# Calculated maximum atomic spin moments for crystals of four elements

The rows hold 8 crystals of four elements. Their maximum atomic spin moments are calculated values, obtained with PBEsol in CP2K 2026.2. rev-vdW-DF2 was used for the relaxation that preceded these calculations. Mean atomic masses follow from the formulas. They are not results of the calculations.

```json
[
  {"crystal": "CuGeSn2O4", "structure": "Cm", "max. spin moment of an atom (μB)": 0.00, "mean atomic mass (u)": 55},
  {"crystal": "ZrHfVS6", "structure": "P3m1", "max. spin moment of an atom (μB)": 1.41, "mean atomic mass (u)": 57},
  {"crystal": "NiSnP2Se6", "structure": "C2", "max. spin moment of an atom (μB)": 0.00, "mean atomic mass (u)": 71},
  {"crystal": "TaVW2S8", "structure": "Imm2", "max. spin moment of an atom (μB)": 0.85, "mean atomic mass (u)": 71},
  {"crystal": "VPbAsN", "structure": "P3m1", "max. spin moment of an atom (μB)": 1.36, "mean atomic mass (u)": 87},
  {"crystal": "Cr2TeBr2O", "structure": "Pmm2", "max. spin moment of an atom (μB)": 4.11, "mean atomic mass (u)": 68},
  {"crystal": "VWTe2Se2", "structure": "P-6m2", "max. spin moment of an atom (μB)": 1.13, "mean atomic mass (u)": 108},
  {"crystal": "MnFeAsCl", "structure": "Pmm2", "max. spin moment of an atom (μB)": 2.79, "mean atomic mass (u)": 55}
]
```

Across these rows, mean atomic mass and maximum atomic spin moment vary without a clear pattern. A calculation like this says nothing about synthesis. Some of these crystals exist only on paper.